Computed minimum direct gap, effective hole mass and effective electron mass for crystals that contain nitrogen

This table lists the minimum direct gap, effective hole mass and effective electron mass of 10 crystals that contain nitrogen, calculated with PBEsol+D3(BJ) in GPAW. The structures used here come from an earlier relaxation with PBEsol. The mean atomic mass is taken from the formula rather than from the calculations.

| crystal | structure | minimum direct gap (eV) | mean atomic mass (u) | hole mass (mₑ) | electron mass (mₑ) |
|---|---|---|---|---|---|
| NaLiH4N2 | Fdd2 | 2.194 | 7.75 | 1.2 | 0.447 |
| NaN3 | C2/m | 4.329 | 16.25 | 2.3 | 1.079 |
| AlBN2 | P3m1 | 4.992 | 16.45 | 0.8 | 0.474 |
| Al2GaN3 | Immm | 2.840 | 27.62 | 0.7 | 0.374 |
| ZnSiN2 | R-3m | 2.801 | 30.37 | 0.7 | 0.428 |
| ZnSiN2 | P3m1 | 0.676 | 30.37 | 0.6 | 0.226 |
| GaAlN2 | Cm | 2.979 | 31.18 | 0.6 | 0.250 |
| Ge2N2O | Imm2 | 3.121 | 37.85 | 1.3 | 0.333 |
| AlGaInN3 | Imm2 | 1.187 | 42.26 | 0.4 | 0.153 |
| InAlN2 | P3m1 | 0.932 | 42.45 | 0.4 | 0.143 |

- Crystals with a larger effective electron mass tend to have a larger effective hole mass as well.
- Not every pair fits. The effective electron mass of AlBN2 is larger than that of Ge2N2O (0.474 mₑ against 0.333 mₑ), and still the effective hole mass of AlBN2 is smaller (0.8 mₑ against 1.3 mₑ).
- The 5 crystals that contain aluminium have a mean effective hole mass of 0.6 mₑ, the others one of 1.2 mₑ.